## Calculated band gap and maximum atomic spin moment of crystals that contain oxygen

I used VASP 6.6.1 with HSE03 to calculate the band gap and maximum atomic spin moment of 14 crystals that contain oxygen. The table collects the results. The structures used here were relaxed beforehand with PBE. Unlike the other columns, the mean atomic mass comes from the formula, not from the calculations.

```
crystal           structure  mean atomic mass (u)  band gap (eV)  max. spin moment of an atom (μB)
Gd2O3                 P-3m1                    72           5.22                              6.85
NaCrO2                 C2/m                    27           4.28                              2.90
ZrFe2PbO6                R3                    51           2.52                              4.14
TaFePb2O6             Fm-3m                    75           2.51                              4.24
Co2WMoO8                 P2                    44           2.25                              2.71
Fe2SnPbO6                R3                    53           2.03                              4.14
Ca2ScRuO6               R-3                    32           1.79                              2.18
Sr2ScRuO6               R-3                    42           1.70                              2.16
VO2                P4_2/mnm                    28           0.00                              1.04
BaRuO3     cubic perovskite                    57           0.00                              1.58
La2RuBiO6                R3                    68           0.00                              0.83
Fe2RuBiO6                R3                    52           0.00                              4.11
Ba2TaRuO6            P4/mmm                    65           0.00                              0.82
FeRuSb2O6              C2/m                    50           0.00                              4.00
```

- I find that a larger band gap usually goes with a larger maximum atomic spin moment here.
- I note Ca2ScRuO6 and Fe2RuBiO6 as one departure from the rule. The band gap of Ca2ScRuO6 (1.79 eV) is larger than that of Fe2RuBiO6 (0.00 eV), and still its maximum atomic spin moment, 2.18 μB, is smaller than 4.11 μB.
- Of the crystals listed, Gd2O3 has the largest maximum atomic spin moment (6.85 μB) and Ba2TaRuO6 the smallest maximum atomic spin moment (0.82 μB).
- A mean maximum atomic spin moment of 4.13 μB is found for the 5 crystals that contain iron, against 2.34 μB for the remaining ones.